## Sheets that contain manganese compared by maximum atomic spin moment and band gap

Below are 8 sheets that contain manganese with their maximum atomic spin moment and band gap, as calculated using GPAW 26.7.0 with LDA. Relaxation of the crystal structures had been carried out with PBE beforehand.

```
crystal    max. spin moment of an atom (μB)  band gap (eV)
MnSe                                   1.36           0.00
Mn2AsPS6                               1.95           0.19
MnPtS4                                 2.84           0.43
MnPtSeS3                               2.85           0.38
MnPtSe3S                               2.89           0.21
MnPtSe2S2                              2.89           0.24
MnCu2Br6                               3.21           0.16
Mn2BiPS6                               3.37           0.00
```

Averaged over the 4 crystals that contain platinum, the band gap is 0.32 eV, against 0.09 eV for the rest. Across these crystals, maximum atomic spin moment shows no clear dependence on band gap.